# Distance to the site's neighbours, change in volume per atom and substitution energy of fluorine-doped crystals

The table below lists the distance to the site's neighbours, change in volume per atom and substitution energy of 6 fluorine-doped crystals, all calculated with PBE+D3(BJ) in the unnamed code.

```
crystal  crystal structure                                                               defect  mean distance to neighbours (Å)  change in volume (%)  substitution energy (eV)
CdSn2O3               C2/m                                            F-doped, cell of 36 atoms                           2.4703                   1.3                    -0.143
WS2               P6_3/mmc  F-doped, +2.4% biaxial strain in the (0001) plane, cell of 24 atoms                           2.3425                  -0.4                     0.632
SnO                 P4/nmm                                            F-doped, cell of 32 atoms                           2.3964                  -1.3                    -0.130
VWO4                 P-6m2                                            F-doped, cell of 24 atoms                           2.1562                  -1.6                     1.476
WMoS2O2              P-6m2                                            F-doped, cell of 24 atoms                           2.2289                  -2.5                    -0.731
ZnSn3O4               Pmm2                                            F-doped, cell of 32 atoms                           2.2038                  -3.3                    -0.197
```

There is a general tendency for the distance to the site's neighbours to be larger in crystals whose change in volume per atom is larger, with some exceptions. F-doped WS2 and F-doped SnO break the pattern: F-doped WS2 has the larger change in volume per atom of the two (-0.4 % versus -1.3 %), and still its distance to the site's neighbours (2.3425 Å) is smaller than that of F-doped SnO (2.3964 Å). Of all the crystals in the table, F-doped CdSn2O3 has the largest change in volume per atom at 1.3 %, while F-doped ZnSn3O4 has the smallest at -3.3 %.

The defect energies are for neutral defects, with the atoms exchanged with the pure elements.